## Computed formation energy and lattice parameter a of crystals of space group Cmmm that contain fluorine

The table lists the formation energy and lattice parameter a of 8 crystals of space group Cmmm that contain fluorine, calculated with PBE in the unnamed plane-wave code. We take the mean atomic mass from the formula. It is not a calculation result.

| crystal | formation energy (eV/atom) | mean atomic mass (u) | a (Å) |
|---|---|---|---|
| NiCuF4 | -1.5869 | 33.04 | 6.638 |
| Mo2P3F3 | -0.8354 | 42.73 | 8.680 |
| Na2AgF4 | -1.9675 | 32.83 | 6.261 |
| K2AgF4 | -1.9849 | 37.44 | 6.331 |
| FeNiF4 | -1.8106 | 31.75 | 6.667 |
| CoNiF4 | -1.7140 | 32.27 | 6.687 |
| InCuF4 | -1.9146 | 42.39 | 6.918 |
| Li2AgF4 | -2.1117 | 28.25 | 6.180 |

Crystals with a larger lattice parameter a mostly have a higher formation energy as well. Compare InCuF4 and NiCuF4. The lattice parameter a of InCuF4 is larger, 6.918 Å against 6.638 Å, yet its formation energy of -1.9146 eV/atom is lower than the -1.5869 eV/atom of NiCuF4. Replacing one element by the next in its group raises the lattice parameter a each time: Li2AgF4 6.180 Å, Na2AgF4 6.261 Å, K2AgF4 6.331 Å.